Below you'll find the minimum direct gaps of 10 crystals that contain fluorine. Everything was calculated in VASP 6.6.1 at the B3LYP level. The geometries come from an earlier relaxation with r2SCAN. The mean atomic mass follows directly from the chemical formula, so no calculation was needed for it.

```
crystal   structure  minimum direct gap (eV)  mean atomic mass (u)
KAlF4         I-4m2                     9.09                    24
LiMnF3          R-3                     5.80                    24
KScF4         I-4m2                     8.28                    27
RbO3F           R3m                     4.47                    30
KGaF4         I-4m2                     7.81                    31
TiSnF6        Fm-3m                     4.08                    35
KInF4         I-4m2                     6.49                    38
Rb2KAsF6      Fm-3m                     6.35                    40
CaCdPF       P4/nmm                     2.46                    51
BaCdPF       P4/nmm                     2.31                    75
```

Minimum direct gap and mean atomic mass mostly pull in opposite directions in this table. It doesn't hold for KGaF4 compared with LiMnF3. Its minimum direct gap is larger (7.81 eV against 5.80 eV), yet its mean atomic mass, at 31 u, is higher than that of LiMnF3, at 24 u. Here's a series where only one element changes down the group: KAlF4 9.09 eV, KGaF4 7.81 eV, KInF4 6.49 eV. Minimum direct gap goes down at each step. Of all the crystals listed, KAlF4 comes out with the largest minimum direct gap, 9.09 eV, while BaCdPF has the smallest, 2.31 eV.